This table collects calculated Debye temperature, longitudinal speed of sound and lattice parameter a for 13 crystals with the antifluorite structure, obtained with LDA in VASP.

| crystal | elastic Debye temperature (K) | longitudinal speed of sound (km/s) | a (Å) |
|---|---|---|---|
| Cs2Te | 88.2 | 2.2 | 8.6370 |
| Rb2Te | 119.3 | 2.6 | 8.2777 |
| In2Cd | 108.5 | 2.8 | 6.7265 |
| K2Te | 158.0 | 3.1 | 7.9401 |
| Na2Te | 208.1 | 3.5 | 7.1109 |
| Mg2Pb | 240.1 | 3.7 | 6.7513 |
| Na2Se | 276.6 | 4.2 | 6.6415 |
| Cd2C | 300.8 | 4.5 | 5.7310 |
| Zn2Si | 274.1 | 4.7 | 5.7622 |
| Li2Se | 396.8 | 5.0 | 5.8580 |
| Zn2C | 528.7 | 6.3 | 5.0827 |
| Mg2C | 819.0 | 9.2 | 5.3668 |
| Be2C | 1712.3 | 14.6 | 4.2792 |

- Cs2Te has the largest lattice parameter a in the table, 8.6370 Å, and Be2C has the smallest, 4.2792 Å.
- Crystals with a higher longitudinal speed of sound mostly have a smaller lattice parameter a.
- An exception is Na2Te, whose longitudinal speed of sound of 3.5 km/s is higher than that of In2Cd (2.8 km/s), while its lattice parameter a, 7.1109 Å, is larger than that of In2Cd, 6.7265 Å.
- Li2Se and Cd2C form another exception: Li2Se has the higher longitudinal speed of sound (5.0 km/s against 4.5 km/s), but its lattice parameter a of 5.8580 Å is larger than the 5.7310 Å of Cd2C.
- The lattice parameter a increases at every step in the series Na2Te 7.1109 Å, K2Te 7.9401 Å, Rb2Te 8.2777 Å, Cs2Te 8.6370 Å, where one element is replaced by the next one down its group.